## Crystals that contain oxygen: band gaps

This table gives calculated values of the band gaps for 18 crystals that contain oxygen. The calculations used PBEsol+U as implemented in SIESTA 5.4.2. All structures used here had previously been relaxed with PBE. The column for mean atomic mass is derived from the formula rather than from the calculations.

| crystal | mean atomic mass (u) | band gap (eV) |
|---|---|---|
| FeCuC2O6 (R-3) | 23.9 | 0.32 |
| VP2O7 (P2_1) | 22.5 | 1.53 |
| MgTi2GeO6 (R3) | 28.9 | 1.92 |
| BaCaTi2O6 (P4/mmm) | 36.9 | 2.09 |
| ZrTi5N4O6 (Cm) | 30.2 | 2.17 |
| Li2WSnO6 (R3) | 41.2 | 2.48 |
| Sr2ZrTiO6 (Fm-3m) | 41.0 | 2.54 |
| Sr2TiSnO6 (R-3m) | 43.8 | 2.65 |
| PbTiO3 (I4/m) | 60.6 | 2.66 |
| Sr2TiSnO6 (Fm-3m) | 43.8 | 2.86 |
| HfSnO4 (P2/c) | 60.2 | 2.95 |
| NaLaZr2O6 (P4/mmm) | 44.0 | 3.01 |
| Hf2TiSnO8 (P-42m) | 54.3 | 3.18 |
| Ba2SrHf3O9 (P4/mmm) | 69.4 | 3.46 |
| ZrHf2SiO8 (Amm2) | 50.4 | 3.47 |
| HfMnO3 (R3c) | 56.3 | 3.47 |
| La3LuO6 (Pm) | 68.8 | 3.66 |
| ZrHfO4 (P-4m2) | 55.6 | 4.13 |

As a rule, the crystals with the larger band gap are also those whose mean atomic mass is higher. The trend does not hold everywhere. Compared with PbTiO3, ZrHf2SiO8 has a larger band gap (3.47 eV against 2.66 eV), but its mean atomic mass is lower (50.4 u against 60.6 u).

Of the crystals listed, 6 contain hafnium. Their mean band gap is 3.44 eV, while that of the others is 2.32 eV. The band gap does not settle the mean atomic mass, as Ba2SrHf3O9 and ZrHf2SiO8 show. Their band gap is close (3.46 eV against 3.47 eV), while their mean atomic mass is 69.4 u against 50.4 u. Among these crystals, the band gap is largest for ZrHfO4 and smallest for FeCuC2O6, at 4.13 eV and 0.32 eV respectively.